# Surface energy, band gap, density of states near the Fermi level and mean nearest-neighbour distance for a set of films with (11-20) faces

The table below lists the surface energy, band gap, density of states near the Fermi level and mean nearest-neighbour distance of 9 films with (11-20) faces, all calculated with PBE in Quantum ESPRESSO.

| crystal | crystal structure | film | surface energy (J/m²) | band gap (eV) | DOS within 0.2 eV of the Fermi level (states/eV per atom) | mean nearest-neighbour distance (Å) |
|---|---|---|---|---|---|---|
| TiIn(11-20) | WC type | 9.3 Å | 1.0 | 0.00 | 1.230 | 2.810 |
| CuRu3(11-20) | P-6m2 | 8.1 Å | 2.8 | 0.00 | 1.190 | 2.552 |
| TaNbC(11-20) | P3m1 | 4.7 Å | 3.2 | 0.00 | 0.842 | 2.106 |
| ZrHfN2(11-20) | P-6m2 | 4.8 Å | 2.4 | 0.00 | 0.652 | 2.116 |
| Nb4CS2N(11-20) | P-3m1 | 6.6 Å | 1.5 | 0.00 | 0.612 | 2.224 |
| AlInBi2(11-20) | R-3m | 8.5 Å | 0.3 | 0.00 | 0.577 | 2.961 |
| NiPdBi2(11-20) | P-3m1 | 4.3 Å | 0.5 | 0.00 | 0.564 | 2.616 |
| TaVC2(11-20) | R-3m | 9.2 Å | 3.1 | 0.00 | 0.472 | 2.085 |
| TaWN2(11-20) | P3m1 | 9.2 Å | 1.1 | 0.00 | 0.440 | 2.000 |

The surface energy spans from 0.3 J/m² for AlInBi2(11-20) up to 3.2 J/m² for TaNbC(11-20). On the whole, a higher surface energy goes with a smaller mean nearest-neighbour distance in this table. CuRu3(11-20) and TaWN2(11-20) run against this tendency: the surface energy of CuRu3(11-20) is higher (2.8 J/m² against 1.1 J/m²), yet its mean nearest-neighbour distance is larger (2.552 Å against 2.000 Å). The 3 crystals that contain carbon have a mean surface energy of 2.6 J/m², the others one of 1.3 J/m².